### Calculated interlayer binding energy and band gap for sheets that contain sulfur

VASP calculations with LDA gave the interlayer binding energy and band gap of the 6 sheets that contain sulfur set out in the table.

| crystal | form | binding energy of the two layers (J/m²) | band gap (eV) |
|---|---|---|---|
| ZrSeS | parallel, Se over Se | 0.22 | 0.38 |
| ZrS2 | parallel, S over S | 0.11 | 0.84 |
| WSeS | turned 180°, S over a hollow | 0.15 | 1.14 |
| NbSeS | parallel, Se over a hollow | 0.31 | 0.00 |
| SnS2 | turned 180°, S over S | 0.06 | 1.36 |
| WS2 | turned 180°, S over W | 0.21 | 1.35 |

There is a general tendency in the table for a larger band gap to go with a lower interlayer binding energy, although it does not hold for every pair. It does not hold for WS2 against ZrS2: band gap 1.35 eV against 0.84 eV, but interlayer binding energy 0.21 J/m² against 0.11 J/m², so the interlayer binding energy of WS2 is higher. For band gap, the extremes are SnS2 at 1.36 eV and NbSeS at 0.00 eV, the former being the largest and the latter the smallest in the set.